Crystals of four elements: degree of spin polarisation near the Fermi level, net spin moment per atom and density of states near the Fermi level

Below are the degree of spin polarisation near the Fermi level, net spin moment per atom and density of states near the Fermi level of 9 crystals of four elements. They were calculated with FLEUR, using PBEsol. The mean atomic mass required no calculation. It was determined from the formula of each crystal. It was not shown by calculations of this kind that all of these crystals can be made, and some exist only on paper.

| crystal | degree of spin polarisation (%) | mean atomic mass (u) | net moment per atom (μB) | DOS within 0.2 eV of the Fermi level (states/eV per atom) |
|---|---|---|---|---|
| MnFe2Ni2Pt3 (Pmm2) | 41.9 | 108.66 | 1.454 | 0.945 |
| CaCoNiBi2 (I-4m2) | 39.0 | 115.13 | 0.178 | 0.893 |
| Al4CoNiIr2 (P4/mmm) | 17.1 | 76.25 | 0.042 | 0.417 |
| Sr2IrS2O2 (I4/mmm) | 15.6 | 66.23 | 0.070 | 0.649 |
| SrRu2PbO6 (Fm-3m) | 14.7 | 59.30 | 0.300 | 0.560 |
| HfNb2VN4 (P2/m) | 12.8 | 58.91 | 0.066 | 0.542 |
| Al4CoNiRh2 (P4/mmm) | 8.9 | 53.92 | 0.016 | 0.519 |
| Ti4Cr2CN (P-3m1) | 8.5 | 40.18 | 0.485 | 0.709 |
| MnCoNiPd (Pmmm) | 7.8 | 69.75 | 1.370 | 1.256 |

As a tendency, the density of states near the Fermi level was higher for crystals with a larger net spin moment per atom. Against this tendency, the density of states near the Fermi level of MnFe2Ni2Pt3 (0.945 states/eV per atom) was lower than that of MnCoNiPd (1.256 states/eV per atom), even though its net spin moment per atom was larger (1.454 μB against 1.370 μB). At 1.454 μB, MnFe2Ni2Pt3 showed the largest net spin moment per atom of the table. Al4CoNiRh2 showed the smallest net spin moment per atom, at 0.016 μB.